## Computed values of lattice parameter a, formation energy and maximum atomic spin moment for crystals of space group P-4m2 that contain carbon

Calculated values of the lattice parameter a, formation energy and maximum atomic spin moment are given below for 6 crystals of space group P-4m2 that contain carbon. They were obtained with PBE, using Quantum ESPRESSO.

```
crystal      a (Å)  formation energy (eV/atom)  max. spin moment of an atom (μB)
VSiC2        3.129                      0.1357                               0.5
Ga2Fe3Mo3C2  4.000                      0.0296                               1.8
Cr3Ga2Fe3C2  3.816                     −0.0512                               1.4
Nb3Ga2Fe3C2  4.095                     −0.1209                               2.0
V3Ga2Fe3C2   3.889                     −0.1950                               1.7
Sc3V3Tl2C2   4.339                     −0.2805                               0.9
```

The lattice parameter a ranges from 3.129 Å for VSiC2 to 4.339 Å for Sc3V3Tl2C2. Crystals with a larger lattice parameter a tend to have a lower formation energy. Comparison of Ga2Fe3Mo3C2 with Cr3Ga2Fe3C2 shows a departure from this pattern. The lattice parameter a of Ga2Fe3Mo3C2 is larger (4.000 Å compared with 3.816 Å), whereas its formation energy is higher (0.0296 eV/atom compared with −0.0512 eV/atom).